**Films with (110) faces: calculated work function and density of states near the Fermi level**

The following table gives calculated work function and density of states near the Fermi level for 7 films with (110) faces. The calculations used r2SCAN+D3(BJ) and were carried out in GPAW. Keep in mind that the geometries come from an earlier relaxation with PBEsol.

```
crystal	crystal structure	film	work function (eV)	DOS within 0.2 eV of the Fermi level (states/eV per atom)
LuAuSn(110)	half-Heusler	7.0 Å	4.2	0.890
Li3Cd(110)	Fm-3m	13.9 Å	3.3	0.441
LiPb(110)	CsCl type	14.9 Å	3.6	0.395
CsRb2(110)	–	8 Å, Rb at the surface	2.2	1.057
CsBa2(110)	–	8 Å, Ba at the surface	2.4	1.769
Cs(110)	–	8 Å, Cs at the surface	2.0	1.092
AlGaAu(110)	half-Heusler	8.5 Å	4.7	0.433
```

In most rows, a higher density of states near the Fermi level is paired with a smaller work function. Treat this as a tendency, not a rule. LuAuSn(110) and Li3Cd(110) go against this tendency. The density of states near the Fermi level of LuAuSn(110) (0.890 states/eV per atom) is higher than that of Li3Cd(110) (0.441 states/eV per atom), yet its work function (4.2 eV) is larger than the work function of Li3Cd(110) (3.3 eV). With almost equal density of states near the Fermi level, 0.441 states/eV per atom for Li3Cd(110) and 0.433 states/eV per atom for AlGaAu(110), the two crystals still differ clearly in work function, at 3.3 eV and 4.7 eV.